**Calculated mean nearest-neighbour distance and band gap of crystals that contain bromine**

We calculated the mean nearest-neighbour distance and band gap of 9 crystals that contain bromine with rev-vdW-DF2 in VASP 6.6.1. The results are collected in the table.

| crystal | mean nearest-neighbour distance (Å) | band gap (eV) |
|---|---|---|
| CoNiBr4 (C2/m) | 2.54 | 0.00 |
| Ga2BiBr (R3m) | 2.67 | 0.55 |
| PbIBr (R3m) | 3.13 | 2.32 |
| NiBr3 (R-3) | 2.44 | 0.00 |
| CrGaS2Br2 (Pmm2) | 2.45 | 0.38 |
| Mn2SbBr (R3m) | 2.54 | 0.00 |
| SnPbBr4 (P2/m) | 3.02 | 1.93 |
| NiBrCl (R3m) | 2.45 | 0.55 |
| SnPbBr4 (R-3m) | 3.04 | 2.08 |

- The 3 crystals that contain lead have a mean band gap of 2.11 eV. For the others, the mean is 0.25 eV.
- In general, the band gap is larger where the mean nearest-neighbour distance is larger.
- CoNiBr4 and CrGaS2Br2 run against this tendency. The mean nearest-neighbour distance is 2.54 Å for CoNiBr4 and 2.45 Å for CrGaS2Br2, but the band gap of CoNiBr4, 0.00 eV, is smaller than that of CrGaS2Br2, 0.38 eV.